Crystals of space group R3m: formation energy and net spin moment per atom outside the frozen 4f shells

For 9 crystals of space group R3m, I calculated the formation energy and net spin moment per atom outside the frozen 4f shells with PBE in VASP 6.6.1. The results are in the table below.

| crystal | formation energy (eV/atom) | net moment per atom, without frozen 4f (μB) |
|---|---|---|
| ErZr2NbNi8 | -0.342 | 0.0 |
| Pr3MgNi14 | -0.275 | 0.2 |
| SmYCo17 | -0.085 | 1.3 |
| Dy13Mg7Co4 | -0.140 | 0.0 |
| PrSmCo17 | -0.054 | 1.3 |
| SmTbNi17 | -0.187 | 0.4 |
| SmTmNi17 | -0.191 | 0.4 |
| DyMn16Ir12 | -0.020 | 1.8 |
| Pr2Mn4Co13 | 0.019 | 1.4 |

There is a general tendency for the formation energy to be higher where the net spin moment per atom outside the frozen 4f shells is larger. This does not hold for SmTmNi17 and Dy13Mg7Co4. The net spin moment per atom outside the frozen 4f shells of SmTmNi17 is larger, at 0.4 μB against 0.0 μB, but its formation energy is lower, at -0.191 eV/atom against -0.140 eV/atom.